Using SIESTA with PBE, the formation energy, density, mean nearest-neighbour distance and band gap were calculated for 12 crystals that contain magnesium. The table below shows what came out.

| crystal | formation energy (eV/atom) | density (g/cm³) | mean nearest-neighbour distance (Å) | band gap (eV) |
|---|---|---|---|---|
| Mg6AlSn (P-6m2) | -0.0579 | 2.7 | 3.108 | 0.000 |
| Mg5Al (P2/m) | 0.0113 | 1.9 | 3.049 | 0.000 |
| Li7Mg (Im-3m) | -0.0190 | 0.8 | 2.963 | 0.000 |
| Mg2Zn (I4/mmm) | -0.0139 | 3.2 | 2.848 | 0.000 |
| MgZn2 (C2/c) | -0.0330 | 5.2 | 2.772 | 0.000 |
| Mg2Hg3Te4Se (Imm2) | -0.5094 | 6.1 | 2.771 | 0.486 |
| LiMgPt4 (P-6) | -0.5284 | 14.8 | 2.757 | 0.000 |
| SrMgSO (R3m) | -2.1309 | 3.7 | 2.526 | 2.200 |
| MgHgS2 (P-4m2) | -0.9914 | 4.9 | 2.501 | 1.301 |
| CaMgSO (R3m) | -2.2086 | 2.9 | 2.446 | 2.090 |
| MgMn2B2 (Cmmm) | -0.3045 | 5.2 | 2.056 | 0.000 |
| Mg3Si2GeN6 (P31m) | -0.8035 | 3.4 | 1.823 | 0.640 |

As a rule, crystals with a higher formation energy also have a larger mean nearest-neighbour distance, though the rule does not hold in every case. One exception is given by Mg2Zn and Mg6AlSn, with values of formation energy of -0.0139 eV/atom and -0.0579 eV/atom and values of mean nearest-neighbour distance of 2.848 Å and 3.108 Å. Here the crystal with the higher formation energy, Mg2Zn, has the smaller mean nearest-neighbour distance. Among these crystals, the mean nearest-neighbour distance is largest for Mg6AlSn, where it reaches 3.108 Å. It is smallest for Mg3Si2GeN6, at 1.823 Å.